This table collects the calculated gap between filled and empty levels and defect formation energy of 10 point defects in crystals that contain oxygen. Quantum ESPRESSO 7.5 serves for all calculations, which use PBEsol.

| crystal | crystal structure | defect | gap between filled and empty levels (eV) | defect formation energy (eV) |
|---|---|---|---|---|
| MgGaInO4 | R3m | Mg-on-Ga antisite, cell of 28 atoms | 0.00 | 0.483 |
| LaYTa2O8 | C2 | Ta vacancy (site 1 of 2), cell of 23 atoms | 0.00 | 17.383 |
| ZrHfO4 | I4_1/a | Zr interstitial, cell of 25 atoms | 0.72 | 2.970 |
| MgZnO2 | Pmn2_1 | Zn-on-Mg antisite, +2% biaxial strain in the (001) plane, cell of 32 atoms | 1.71 | 2.415 |
| Si3SnO8 | C2 | Sn interstitial, cell of 25 atoms | 2.96 | 0.712 |
| NaSr2ClO6 | Fm-3m | Na vacancy, cell of 39 atoms | 0.00 | 2.787 |
| InCuO2 | P6_3/mmc | Cu interstitial, cell of 33 atoms | 0.00 | 2.041 |
| Li8PbO6 | R-3 | Li interstitial, cell of 31 atoms | 0.00 | −0.116 |
| SrLaGaO4 | Imm2 | Ga-on-Sr antisite, −1.5% biaxial strain in the (100) plane, cell of 35 atoms | 0.54 | 4.742 |
| Ga2InCuO4 | P-6m2 | In-on-Cu antisite, cell of 32 atoms | 0.00 | 0.775 |

The Ta vacancy in LaYTa2O8 has the highest defect formation energy in the table (17.383 eV), and the Li interstitial in Li8PbO6 has the lowest defect formation energy (−0.116 eV). The entries do not reveal a consistent dependence of the gap between filled and empty levels on the defect formation energy.